Ionisation energy, band gap and electron affinity for a set of films with (11-20) faces that contain arsenic

For 13 films with (11-20) faces that contain arsenic, the table gives the ionisation energy, band gap and electron affinity. The calculations used r2SCAN as implemented in GPAW 26.7.0. The crystal structures had been relaxed beforehand with PBEsol.

| crystal | crystal structure | film | ionisation energy (eV) | band gap (eV) | electron affinity (eV) |
|---|---|---|---|---|---|
| Al2GaAsP2(11-20) | P3m1 | 5.9 Å | 5.707 | 0.63 | 5.079 |
| AlGa2AsP2(11-20) | P3m1 | 5.9 Å | 5.627 | 0.61 | 5.019 |
| GaInAsN(11-20) | P3m1 | 7.5 Å | 5.284 | 0.88 | 4.407 |
| Al2AsP(11-20) | R3m | 11.8 Å | 5.786 | 1.40 | 4.388 |
| GaAlAs2(11-20) | R3m | 16.0 Å | 5.415 | 1.24 | 4.174 |
| Ga2AsP(11-20) | R3m | 7.8 Å | 5.427 | 1.38 | 4.048 |
| Al2Ga4Sb3As3(11-20) | – | 8 Å, Sb at the surface | 4.744 | 0.74 | 4.007 |
| Ga2InAs2P(11-20) | P3m1 | 8.1 Å | 5.332 | 1.41 | 3.923 |
| In2SbAs(11-20) | P3m1 | 8.9 Å | 5.130 | 1.29 | 3.844 |
| GaAs(11-20) | wurtzite | 8.0 Å | 5.469 | 1.71 | 3.755 |
| Ga3AsP2(11-20) | P3m1 | 3.9 Å | 5.719 | 2.06 | 3.663 |
| AlGa2SbAs2(11-20) | P3m1 | 4.1 Å | 5.467 | 1.82 | 3.643 |
| Cd2AsCl(11-20) | R3m | 4.4 Å | 5.757 | 2.21 | 3.544 |

- At 5.079 eV, the electron affinity of Al2GaAsP2(11-20) is the largest in the set. The electron affinity of Cd2AsCl(11-20) is the smallest, at 3.544 eV.
- Where the electron affinity is larger, the band gap is usually smaller.
- An exception is Al2AsP(11-20). Its electron affinity is larger than that of Al2Ga4Sb3As3(11-20) (4.388 eV against 4.007 eV), but its band gap is larger: 1.40 eV against 0.74 eV.
- The 6 crystals that contain aluminium have a mean electron affinity of 4.385 eV. The others have a mean of 3.883 eV.